The lattice parameter c, lattice parameter b and bulk modulus of 8 crystals of space group Ima2 are given in the table. All of them were obtained from calculations with PBEsol in VASP 6.6.1.

```json
[
  {"crystal": "SiO2", "c (Å)": 5.148, "b (Å)": 8.6452, "bulk modulus (GPa)": 26.27},
  {"crystal": "HfMoSi", "c (Å)": 6.098, "b (Å)": 6.2257, "bulk modulus (GPa)": 196.17},
  {"crystal": "HfWSi", "c (Å)": 6.110, "b (Å)": 6.2173, "bulk modulus (GPa)": 211.62},
  {"crystal": "ZrWSi", "c (Å)": 6.149, "b (Å)": 6.2418, "bulk modulus (GPa)": 199.68},
  {"crystal": "AlCuSn", "c (Å)": 6.281, "b (Å)": 6.3014, "bulk modulus (GPa)": 90.88},
  {"crystal": "HfTaSi", "c (Å)": 6.284, "b (Å)": 6.3017, "bulk modulus (GPa)": 186.40},
  {"crystal": "HfNbSi", "c (Å)": 6.285, "b (Å)": 6.3115, "bulk modulus (GPa)": 175.43},
  {"crystal": "ZrTaSi", "c (Å)": 6.328, "b (Å)": 6.3332, "bulk modulus (GPa)": 176.44}
]
```

HfWSi has the highest bulk modulus in the table, at 211.62 GPa. The lowest bulk modulus belongs to SiO2, at 26.27 GPa. On the whole, the lattice parameter b goes down as the bulk modulus goes up: where the bulk modulus is higher, the lattice parameter b is mostly smaller. The tendency does not hold for ZrTaSi and AlCuSn. Although ZrTaSi has a higher bulk modulus (176.44 GPa against 90.88 GPa), its lattice parameter b (6.3332 Å) is larger than that of AlCuSn (6.3014 Å).